### The band gap and Poisson's ratio of crystals that contain antimony

For 19 crystals that contain antimony, the band gap and Poisson's ratio were calculated with LDA using CP2K, and the results are collected in the following table.

```
crystal,structure,band gap (eV),Poisson's ratio
ScSbO4,I4_1/amd,2.186,0.382
Rb2Ca2SbAs,P4mm,1.525,0.286
Al3SbAs2,I-4m2,1.236,0.260
AlSb,wurtzite,1.055,0.265
InAlSb2,P-4m2,0.615,0.277
Al4Sb3As,R3m,0.522,0.260
Al2Ga2SbAs3,Cmm2,0.480,0.252
GaAlSb2,Pmn2_1,0.476,0.256
Sb4TeSe5,Cm,0.449,0.239
AlGaIn2Sb4,Pmm2,0.157,0.275
GaIn3Sb4,P-43m,0.000,0.292
ZnCdSn2Sb4,I-4,0.000,0.290
In3SbAs2,I-4m2,0.000,0.297
InSb,zinc blende,0.000,0.293
AlInBSb3,Cc,0.000,0.257
CdSnSb2,I-42d,0.000,0.303
SnBiSbTe4,R3m,0.000,0.236
SbP3,Pm,0.000,0.268
InSb,Cmcm,0.000,0.321
```

Judging from these values, band gap and Poisson's ratio are not related in any evident manner. With 0.382, ScSbO4 shows the highest Poisson's ratio of the set, whereas SnBiSbTe4, at 0.236, shows the lowest Poisson's ratio.